## A table of palladium-doped crystals with their substitution energy and density of states near the Fermi level

We calculated the substitution energy and density of states near the Fermi level for 8 palladium-doped crystals with PBE in VASP. The results are given in the table.

```
crystal    crystal structure                                                               defect  substitution energy (eV)  DOS within 0.4 eV of the Fermi level (states/eV per atom)
SrPt2            cubic Laves                                           Pd-doped, cell of 24 atoms                       0.3                                                       0.57
Al3CoNiPt               C2/m                                           Pd-doped, cell of 24 atoms                       0.3                                                       0.52
Cu6PtAs                Fm-3m                                           Pd-doped, cell of 32 atoms                       0.2                                                       0.34
LaAl3Au                 I4mm                                           Pd-doped, cell of 25 atoms                      −0.2                                                       0.33
YGa5Co                P4/mmm                                           Pd-doped, cell of 28 atoms                      −0.3                                                       0.35
Zn2NiCu                 Pmmm  Pd-doped, −2.4% biaxial strain in the (010) plane, cell of 32 atoms                      −0.4                                                       0.37
Cu2Sb                 P4/nmm                                           Pd-doped, cell of 24 atoms                      −0.8                                                       0.32
CoCuSi4                 R-3m                                           Pd-doped, cell of 24 atoms                      −1.1                                                       0.29
```

When the crystals were compared by substitution energy and by density of states near the Fermi level, a higher substitution energy was mostly matched by a higher density of states near the Fermi level. One exception was Pd-doped Cu6PtAs. Its substitution energy of 0.2 eV was higher than the −0.4 eV of Pd-doped Zn2NiCu, but its density of states near the Fermi level of 0.34 states/eV per atom was lower than the 0.37 states/eV per atom of Pd-doped Zn2NiCu. Averaged over the 3 crystals that contain platinum, the substitution energy was 0.3 eV. The remaining crystals averaged −0.6 eV. All defects were taken as neutral. Their energies referred to atoms exchanged with the pure elements.